Listed below are 13 point defects in crystals that contain antimony with their distance to the site's neighbours, change in volume per atom and substitution energy, each worked out in UPET 0.3.1 with PET-OMat-S.

| crystal | crystal structure | defect | mean distance to neighbours (Å) | change in volume (%) | substitution energy (eV) |
|---|---|---|---|---|---|
| Al6Sb5As | Pm | Te-doped, cell of 24 atoms | 2.77 | 0.3 | -0.05 |
| KBa4Sb3O | Fmmm | Sr-doped, cell of 36 atoms | 2.38 | -0.8 | 0.05 |
| NaZnSb | P4/nmm | Ag-doped, cell of 24 atoms | 2.88 | -0.3 | 0.11 |
| AlGaIn2Sb4 | R3m | Zn-doped, cell of 32 atoms | 2.69 | -0.4 | 0.21 |
| CoSbS | P2_13 | P-doped, cell of 24 atoms | 2.36 | -0.1 | 0.37 |
| AlGa2SbAs2 | P3m1 | Mg-doped, cell of 24 atoms | 2.68 | 0.8 | 0.38 |
| AuSnSb | P2_13 | Ge-doped, cell of 24 atoms | 2.70 | -1.2 | 0.42 |
| CaZn2Sb2 | P-3m1 | In-doped, cell of 30 atoms | 2.88 | 1.9 | 0.50 |
| SrZn2Sb2 | P-3m1 | Cu-doped, cell of 30 atoms | 2.72 | -0.8 | 0.53 |
| GaAlSb2 | I-42d | Ti-doped, cell of 40 atoms | 2.71 | 0.4 | 0.97 |
| ScNiSb | half-Heusler | Pb-doped, cell of 24 atoms | 2.69 | 0.8 | 1.32 |
| ZnHgSn2Sb4 | I-4 | Fe-doped, cell of 32 atoms | 2.59 | -2.4 | 1.59 |
| La5Sb3 | P6_3/mcm | Ga-doped, cell of 32 atoms | 3.37 | -0.3 | 1.73 |

For these crystals, the distance to the site's neighbours and the substitution energy appear to vary independently of each other. The substitution energy ranges from -0.05 eV for Te-doped Al6Sb5As up to 1.73 eV for Ga-doped La5Sb3.